Using FLEUR MaX-R8.1 and LDA, we determined the minimum direct gaps of 9 crystals of space group Cm. The table summarizes these results. All calculations used structures previously relaxed with PBE. The mean atomic mass in the table was obtained directly from the formula and not from the calculations.

```
crystal      minimum direct gap (eV)  mean atomic mass (u)
Al2Ga2SbAs3                    0.327                 67.49
MgCd2HgTe4                     0.367                120.01
Cd4SeS3                        0.592                 78.10
Mg2CdHgTe4                     0.700                109.00
MgZnCd2Te4                     0.769                103.11
Ga3InO6                        1.248                 42.00
Mg3CdO4                        1.719                 31.17
Si4GeC5                        1.984                 24.50
Sc3InO6                        3.434                 34.57
```

Of the crystals listed, Sc3InO6 had the largest minimum direct gap (3.434 eV) and Al2Ga2SbAs3 the smallest (0.327 eV). A higher mean atomic mass was, as a rule, accompanied by a smaller minimum direct gap. One deviation concerned Mg2CdHgTe4 and Al2Ga2SbAs3. Although Mg2CdHgTe4 had the higher mean atomic mass, with 109.00 u against 67.49 u, its minimum direct gap (0.700 eV) was larger than that of Al2Ga2SbAs3 (0.327 eV). Averaged over the 3 crystals that contain oxygen, the minimum direct gap was 2.134 eV. The remaining crystals averaged 0.790 eV.